The table below lists the density, mean nearest-neighbour distance and band gap of 11 crystals of space group Cm that contain gallium. All values were calculated with PBE in SIESTA.

\begin{tabular}{lrrr}
\hline
crystal & density (g/cm³) & mean nearest-neighbour distance (Å) & band gap (eV) \\
\hline
AlGa3SbAs3 & 4.690 & 2.53 & 0.00 \\
ZrTaNbGa9 & 8.243 & 2.72 & 0.00 \\
Al3Ga2InN6 & 4.862 & 1.94 & 1.86 \\
YAl2Ga2N5 & 5.547 & 2.05 & 1.81 \\
GaAlN2 & 4.577 & 1.92 & 2.83 \\
AlGa3As2N2 & 4.898 & 2.11 & 0.00 \\
AlGaIn4N6 & 6.104 & 2.06 & 0.28 \\
Al3Ga2InPN5 & 4.459 & 2.00 & 0.00 \\
Ga5InN6 & 6.030 & 1.99 & 1.08 \\
GaIn5As4P2 & 4.993 & 2.59 & 0.00 \\
AlGa5P6 & 3.648 & 2.40 & 1.37 \\
\hline
\end{tabular}

There is a general tendency for the mean nearest-neighbour distance to be smaller where the band gap is larger. The tendency does not hold for every pair. Compare AlGa5P6 and Al3Ga2InPN5: AlGa5P6 has the larger band gap (1.37 eV against 0.00 eV), while its mean nearest-neighbour distance is larger (2.40 Å against 2.00 Å). The 3 crystals that contain arsenic have a mean band gap of 0.00 eV, while the others have a mean of 1.15 eV.

Measured band gaps are usually larger than those calculated with PBE. Measured volumes are usually slightly smaller than those from PBE, so the calculated densities tend to be slightly too low.